We calculated band gap, effective electron mass and effective hole mass for 14 crystals that contain caesium with mBJ, using VASP, and put the results in the table below. The atomic positions and cells were relaxed with PBEsol first. The mean atomic mass is fixed by the formula alone and isn't an output of the calculations.

<table>
<tr><th>crystal</th><th>structure</th><th>band gap (eV)</th><th>mean atomic mass (u)</th><th>electron mass (mₑ)</th><th>hole mass (mₑ)</th></tr>
<tr><td>CsRbSn2I6</td><td>P4/mmm</td><td>0.51</td><td>122</td><td>0.10</td><td>0.05</td></tr>
<tr><td>Cs2SnPbI6</td><td>P4/m</td><td>1.22</td><td>135</td><td>0.18</td><td>0.16</td></tr>
<tr><td>CsRbPb2I6</td><td>P4/mmm</td><td>1.79</td><td>139</td><td>0.20</td><td>0.16</td></tr>
<tr><td>Cs4PdPtC4</td><td>P-3m1</td><td>1.66</td><td>88</td><td>0.40</td><td>0.54</td></tr>
<tr><td>Cs2GaInSe4</td><td>I-42m</td><td>2.83</td><td>96</td><td>0.47</td><td>0.79</td></tr>
<tr><td>CsTlF2</td><td>P4/mmm</td><td>4.35</td><td>94</td><td>0.50</td><td>0.86</td></tr>
<tr><td>Cs2O</td><td>R-3m</td><td>2.89</td><td>94</td><td>0.52</td><td>2.86</td></tr>
<tr><td>Cs3KAg4O4</td><td>Imm2</td><td>2.63</td><td>78</td><td>0.53</td><td>1.79</td></tr>
<tr><td>CsKMg2F6</td><td>Fm-3m</td><td>10.14</td><td>33</td><td>0.55</td><td>1.52</td></tr>
<tr><td>CsKAg2O2</td><td>Immm</td><td>2.62</td><td>70</td><td>0.61</td><td>1.77</td></tr>
<tr><td>CsAgF2</td><td>P4/mmm</td><td>4.13</td><td>70</td><td>0.62</td><td>2.55</td></tr>
<tr><td>Cs3LiGe4</td><td>Pnma</td><td>1.43</td><td>87</td><td>0.66</td><td>0.96</td></tr>
<tr><td>CsInP2S6</td><td>Imm2</td><td>1.52</td><td>50</td><td>1.00</td><td>0.95</td></tr>
<tr><td>CsCdP3O6</td><td>R3</td><td>5.19</td><td>39</td><td>1.13</td><td>1.41</td></tr>
</table>

In most cases, a crystal with a larger effective hole mass also has a larger effective electron mass. It doesn't hold for Cs2O compared with CsInP2S6. Its effective hole mass is larger (2.86 mₑ against 0.95 mₑ), yet its effective electron mass, at 0.52 mₑ, is smaller than that of CsInP2S6, at 1.00 mₑ. Likewise, for Cs3KAg4O4 and Cs3LiGe4 the effective hole mass is larger for Cs3KAg4O4 (1.79 mₑ vs. 0.96 mₑ), while the effective electron mass of Cs3KAg4O4 is smaller, 0.53 mₑ against 0.66 mₑ. The 3 crystals that contain iodine have a mean effective hole mass of 0.12 mₑ, the rest 1.45 mₑ. Cs2O has the largest effective hole mass here, 2.86 mₑ. At the other end is CsRbSn2I6, with 0.05 mₑ.